The table below lists 13 crystals of four elements together with their formation energy and band gap, all of which were calculated with PBEsol in VASP.

| crystal | structure | formation energy (eV/atom) | band gap (eV) |
|---|---|---|---|
| KScZr2O6 | Amm2 | -3.134 | 3.413 |
| Ca2VBO6 | R3 | -2.694 | 2.871 |
| CsLiMoO4 | F-43m | -2.225 | 4.445 |
| BaSr3Sn4O8 | P1 | -2.104 | 1.551 |
| Sr2SnPbO6 | I4/m | -2.065 | 0.929 |
| LaGeNO2 | I2_12_12_1 | -1.951 | 0.153 |
| CsRbBa2I6 | Pmn2_1 | -1.889 | 3.583 |
| LiInPb2O6 | P-31m | -1.188 | 0.000 |
| Li2HgSiTe4 | I-42m | -0.417 | 0.835 |
| NiAgPdSn | P4/nmm | -0.251 | 0.000 |
| Mg3ZnGe4Te12 | Pm | -0.204 | 0.000 |
| GaInSbAs | I-4m2 | -0.129 | 0.000 |
| GeSnPb2C2 | Imm2 | 0.998 | 0.000 |

Grouping the table in two, the 3 crystals that contain germanium reach a mean band gap of 0.051 eV, and the other crystals one of 1.763 eV. Crystals with a higher formation energy tend to have a smaller band gap, although this is a tendency rather than a strict rule. A counterexample is provided by CsRbBa2I6, whose formation energy of -1.889 eV/atom is higher than the -2.104 eV/atom of BaSr3Sn4O8, while its band gap (3.583 eV) is nevertheless larger than the 1.551 eV of BaSr3Sn4O8.